### Computed density and mean nearest-neighbour distance for a set of crystals of space group P3m1 that contain sulfur

For 18 crystals of space group P3m1 that contain sulfur, the density and mean nearest-neighbour distance were computed with SevenNet-0. The program used was SevenNet. The table summarises the results. The mean atomic mass is included for comparison. It is fixed by the formula and is not a computed result.

| crystal | density (g/cm³) | mean nearest-neighbour distance (Å) | mean atomic mass (u) |
|---|---|---|---|
| MgHg5Se3S3 | 6.66 | 2.608 | 113 |
| Cd8Te4Se3S | 5.34 | 2.700 | 105 |
| Cd2Hg2SeS3 | 6.04 | 2.601 | 100 |
| Cd3Se2S | 5.08 | 2.629 | 88 |
| MgCd5Se3S3 | 4.62 | 2.586 | 77 |
| Cd6SeS5 | 4.71 | 2.581 | 76 |
| Ge3TeSeS | 5.01 | 2.679 | 76 |
| ZnCdSeS | 4.82 | 2.445 | 72 |
| Cu7HgTe2S6 | 5.59 | 2.295 | 68 |
| Zn5HgSe2S4 | 5.02 | 2.390 | 68 |
| Zn3Se2S | 4.76 | 2.421 | 64 |
| MnCdS2 | 3.98 | 2.465 | 58 |
| MgZn5Se3S3 | 4.23 | 2.418 | 57 |
| Be3HgSeS3 | 4.84 | 2.200 | 50 |
| Mg2Zn2SeS3 | 3.26 | 2.412 | 44 |
| Mg3TeS2 | 2.76 | 2.522 | 44 |
| Mg3CdS4 | 2.73 | 2.479 | 39 |
| RbLiSO | 2.37 | 2.168 | 35 |

In most cases, a crystal whose density is higher also has a mean atomic mass that is higher. Not every crystal fits this picture. For Cu7HgTe2S6 the density is 5.59 g/cm³, which is higher than the 4.62 g/cm³ of MgCd5Se3S3, but for MgCd5Se3S3 the mean atomic mass is 77 u, and that of Cu7HgTe2S6, 68 u, is lower. Density is mean atomic mass over volume per atom, and both quantities matter. The atoms of MgCd5Se3S3 are heavier than those of Cu7HgTe2S6, but they also occupy more space, 27.55 Å³ against 20.30 Å³. This larger volume per atom is what makes MgCd5Se3S3 the less dense of the two. The same kind of deviation appears for Zn5HgSe2S4 and Cd6SeS5. The density is higher for Zn5HgSe2S4 (5.02 g/cm³) than for Cd6SeS5 (4.71 g/cm³), and yet Zn5HgSe2S4 has the lower mean atomic mass, 68 u compared with 76 u. At first sight one might expect Cd6SeS5, with its heavier atoms, to be the denser crystal. It is not, because each atom occupies more space: 26.85 Å³ for Cd6SeS5 against 22.42 Å³ for Zn5HgSe2S4. Since density is mean atomic mass over volume per atom, this difference in volume decides the comparison. It is useful to divide the table into two groups. For the 5 crystals that contain mercury, the mean density is 5.63 g/cm³. For the other crystals it is 4.13 g/cm³.